Mean nearest-neighbour distance and effective hole mass for a set of crystals of space group Pm that contain sulfur

The table below lists the mean nearest-neighbour distance and effective hole mass of 8 crystals of space group Pm that contain sulfur, calculated with PBEsol in VASP 6.6.1.

```
crystal,mean nearest-neighbour distance (Å),hole mass (mₑ)
Cd2Pb6Se5S3,2.9108,0.254
Cd8Se7S,2.6087,0.179
Cd4SeS3,2.5386,0.271
Mg5ZnTeSe3S2,2.4794,0.501
ZnCd4HgS6,2.4575,0.244
ZnCd3S4,2.4340,0.309
Zn6Cd2TeSeS6,2.3739,0.303
Al4SeS3,2.3188,0.860
```

- On the whole, the effective hole mass falls as the mean nearest-neighbour distance rises: where the mean nearest-neighbour distance is larger, the effective hole mass is mostly smaller.
- Not every pair fits. Take Cd4SeS3 (mean nearest-neighbour distance 2.5386 Å, effective hole mass 0.271 mₑ) and ZnCd4HgS6 (mean nearest-neighbour distance 2.4575 Å, effective hole mass 0.244 mₑ): Cd4SeS3 has the larger mean nearest-neighbour distance, yet its effective hole mass is larger.
- Of all crystals in the table, Cd2Pb6Se5S3 has the largest mean nearest-neighbour distance (2.9108 Å), and Al4SeS3 has the smallest mean nearest-neighbour distance (2.3188 Å).